Crystals that contain gold and their calculated band gaps

The following table reports calculated band gaps for 10 crystals that contain gold. The calculations were made with PBEsol+D3(BJ), and GPAW was used throughout. The crystal structures had previously been relaxed with PBE, and these calculations were made on the relaxed structures. The mean atomic mass is not a result of the calculations. It follows directly from the chemical formula. Measured band gaps are usually larger than those obtained with PBEsol+D3(BJ).

| crystal | structure | band gap (eV) | mean atomic mass (u) |
|---|---|---|---|
| AgAu | WC type | 0.0 | 152.4 |
| CuAu | WC type | 0.0 | 130.3 |
| Cs2AgAuI3Cl3 | Fmm2 | 0.9 | 105.8 |
| RbKAu6S4 | Cm | 1.2 | 119.6 |
| Mg2AgAu | Heusler | 0.0 | 88.4 |
| CsRbAu6S4 | Cm | 1.4 | 127.4 |
| AuSbS2 | C2/c | 1.3 | 95.7 |
| Zn6AgAu | R-3m | 0.0 | 87.1 |
| RbNaAu6S4 | Cm | 1.0 | 118.2 |
| InAuTeSe | R3m | 0.0 | 129.6 |

The band gap and the mean atomic mass do not appear to be related in any systematic way here. A mean band gap of 1.2 eV is found for the 4 crystals that contain sulfur, and one of 0.1 eV for all other crystals in the table.